The table below holds 10 point defects in crystals that contain rhodium. Its columns give the maximum atomic spin moment and density of states near the Fermi level. The values come from calculations with r2SCAN in the unnamed code.

| crystal | crystal structure | defect | max. spin moment of an atom (μB) | DOS within 0.4 eV of the Fermi level (states/eV per atom) |
|---|---|---|---|---|
| K2RhF6 | P-3m1 | K vacancy, cell of 26 atoms | 0.72 | 0.38 |
| PtRh | R-3m | 25% Ni | 1.14 | 1.29 |
| Rh3Si2 | P-3m1 | Fe-doped, cell of 30 atoms | 1.97 | 0.24 |
| Co3Rh | Cu3Au type | Nb-doped, cell of 32 atoms | 2.08 | 0.84 |
| CoRh | WC type | 12.5% Ni, +2% biaxial strain in the (0001) plane | 2.20 | 0.83 |
| Al6CoRh3Ru2 | Pmmm | 16.7% Fe | 2.45 | 0.26 |
| CrRh3 | Cu3Au type | 8.33% Pt | 2.84 | 1.01 |
| MnAl2FeRh4 | P4/mmm | Mg-doped, cell of 32 atoms | 3.93 | 0.20 |
| MnRhSb | half-Heusler | Si-doped, cell of 24 atoms | 4.24 | 0.58 |
| Rh | fcc | Gd-doped, cell of 27 atoms | 7.00 | 1.35 |

Of all crystals in the table, Gd-doped Rh has the highest density of states near the Fermi level, at 1.35 states/eV per atom. The lowest density of states near the Fermi level belongs to Mg-doped MnAl2FeRh4, at 0.20 states/eV per atom. The maximum atomic spin moment does not follow the density of states near the Fermi level in any clear way. Neither rises nor falls with the other.